# Table of minimum direct gap and effective hole mass for crystals that contain molybdenum

This table lists the minimum direct gap and effective hole mass of 10 crystals that contain molybdenum, as calculated with GLLB-SC in GPAW. Structures used here come from an earlier relaxation with r2SCAN+D3(BJ).

| crystal | structure | minimum direct gap (eV) | hole mass (mₑ) |
|---|---|---|---|
| W3MoTeS7 | Cm | 1.92 | 0.85 |
| MoTeSe | C2/m | 1.53 | 1.27 |
| WMo3Se2S6 | Pm | 1.80 | 0.80 |
| WMo3Se6S2 | Cm | 1.68 | 0.99 |
| WMoTe2S2 | Cm | 1.56 | 1.46 |
| Mo2TeS3 | P3m1 | 0.91 | 1.13 |
| Mo4Te6SeS | Pm | 0.82 | 1.55 |
| WMo3Se2S6 | Cm | 1.80 | 0.83 |
| WMoSe3S | P2_1/m | 1.74 | 0.93 |
| MoSe2 | P6_3/mmc | 1.76 | 0.97 |

Minimum direct gap ranges from 0.82 eV for Mo4Te6SeS to 1.92 eV for W3MoTeS7. As a rule, a larger effective hole mass goes with a smaller minimum direct gap in this table, though not in every case. Not every pair follows this. For WMoTe2S2, the effective hole mass is larger than for Mo2TeS3 (1.46 mₑ against 1.13 mₑ), but the minimum direct gap is larger (1.56 eV against 0.91 eV).